## The Poisson's ratio, bulk modulus, volume per atom and Young's modulus of crystals of four elements

The table below lists the Poisson's ratio, bulk modulus, volume per atom and Young's modulus of 9 crystals of four elements. I calculated all values with SevenNet-0 in SevenNet.

| crystal | Poisson's ratio | bulk modulus (GPa) | volume per atom (Å³) | Young's modulus (GPa) |
|---|---|---|---|---|
| AlInBiAs (Pm) | 0.364 | 42 | 31.0 | 34.2 |
| Co2NiPtSi4 (Pm) | 0.359 | 175 | 12.7 | 148.4 |
| Mg4Zn3NiO8 (P3m1) | 0.351 | 116 | 12.2 | 103.8 |
| Zn2InAgS4 (I-42m) | 0.346 | 60 | 22.6 | 55.2 |
| LiSc2NbO6 (Pm) | 0.338 | 73 | 14.2 | 71.2 |
| Be3CdTe2S2 (Cmm2) | 0.330 | 56 | 21.2 | 57.0 |
| CsK3Ag2Bi2 (Pm) | 0.303 | 13 | 39.1 | 15.0 |
| Li2Ga2S3O (Pc) | 0.271 | 39 | 17.9 | 54.2 |
| AlGaCdS4 (P2) | 0.266 | 35 | 23.5 | 49.8 |

The bulk modulus and the Poisson's ratio largely move in step: the higher the one, the higher the other, as a rule. The tendency does not hold for LiSc2NbO6 compared with AlInBiAs. Although the bulk modulus of LiSc2NbO6 is higher (73 GPa against 42 GPa), its Poisson's ratio, 0.338, is lower than the 0.364 of AlInBiAs.

Splitting the table in two, I get a mean Poisson's ratio of 0.303 for the 4 crystals that contain sulfur and of 0.343 for the rest. Of all the crystals in the table, AlInBiAs has the highest Poisson's ratio, 0.364. The lowest Poisson's ratio, 0.266, belongs to AlGaCdS4.

Keep in mind that calculations of this sort leave open whether all of these crystals can be made, and some exist only on paper.